## Crystals of four elements: band gaps

I calculated the band gaps of 10 crystals of four elements with PBEsol, using GPAW, and the values are collected in the table below. Before these calculations I had relaxed the crystal structures with PBE. Unlike the other columns, the mean atomic mass needs no calculation. The formula determines it.

```json
[
  {"crystal": "Ca2LaTaO6 (I4/m)", "band gap (eV)": 3.4, "mean atomic mass (u)": 50},
  {"crystal": "Ba2Mg3Hf2Co2 (P2/m)", "band gap (eV)": 0.0, "mean atomic mass (u)": 91},
  {"crystal": "CsFeNiAs2 (I-4m2)", "band gap (eV)": 0.0, "mean atomic mass (u)": 79},
  {"crystal": "LaTaPb2O6 (Amm2)", "band gap (eV)": 2.5, "mean atomic mass (u)": 83},
  {"crystal": "YSc2InN4 (Pmm2)", "band gap (eV)": 0.7, "mean atomic mass (u)": 44},
  {"crystal": "Mn2CdFe4Pb (R-3m)", "band gap (eV)": 0.0, "mean atomic mass (u)": 82},
  {"crystal": "TiTaCuRu (P4mm)", "band gap (eV)": 0.0, "mean atomic mass (u)": 98},
  {"crystal": "BaZrAg2Te4 (Cmm2)", "band gap (eV)": 1.2, "mean atomic mass (u)": 119},
  {"crystal": "TiAl2Co2W (Imm2)", "band gap (eV)": 0.0, "mean atomic mass (u)": 67},
  {"crystal": "AlGa4SbP4 (Cm)", "band gap (eV)": 0.6, "mean atomic mass (u)": 55}
]
```

LaTaPb2O6 and Mn2CdFe4Pb have nearly the same mean atomic mass (83 u and 82 u), but their band gaps differ clearly: 2.5 eV and 0.0 eV. I can't find any clear relation between mean atomic mass and band gap in this table. Split by whether they contain tantalum, the crystals give mean band gaps of 2.0 eV (those 3) and 0.4 eV (the rest). Keep in mind that PBEsol usually gives band gaps smaller than the measured values.